A look at distance to the site's neighbours and change in volume per atom in point defects in crystals that contain antimony

The following table brings together 10 point defects in crystals that contain antimony, with distance to the site's neighbours and change in volume per atom for each, as calculated with r2SCAN in the unnamed program.

```
crystal,crystal structure,defect,mean distance to neighbours (Å),change in volume (%)
In5Sb2P3,Imm2,"Te-doped, cell of 30 atoms",2.92,3.440
AlGa2In5Sb8,Amm2,10% Sn,2.87,1.039
GaCdSbS,R3m,"Pb-doped, cell of 28 atoms",2.85,3.150
In6SbAs2P3,P31m,5.56% Pb,2.77,1.390
CaZn2Sb2,P-3m1,"Cu-doped, cell of 30 atoms",2.67,-0.956
In7SbAs6,R3m,4.76% Hg,2.65,-0.195
In3Sb2P,P3m1,12.5% Ge,2.62,-1.960
InSb,wurtzite,"Si-doped, cell of 36 atoms",2.61,-1.548
Ga3Sb2As,Cmc2_1,4.17% Si,2.56,0.332
Ga3In3SbAs5,P3m1,"P-doped, cell of 48 atoms",2.51,-0.448
```

At one end of the range stands Te-doped In5Sb2P3, whose change in volume per atom of 3.440 % is the largest here. At the other end is In3Sb2P with 12.5% Ge, with -1.960 %. Broadly speaking, a larger change in volume per atom goes hand in hand with a larger distance to the site's neighbours in this table. The comparison between Ga3Sb2As with 4.17% Si and Cu-doped CaZn2Sb2 breaks the pattern. The change in volume per atom is 0.332 % for Ga3Sb2As with 4.17% Si and -0.956 % for Cu-doped CaZn2Sb2, but the distance to the site's neighbours of Ga3Sb2As with 4.17% Si, 2.56 Å, is smaller than the 2.67 Å found for Cu-doped CaZn2Sb2.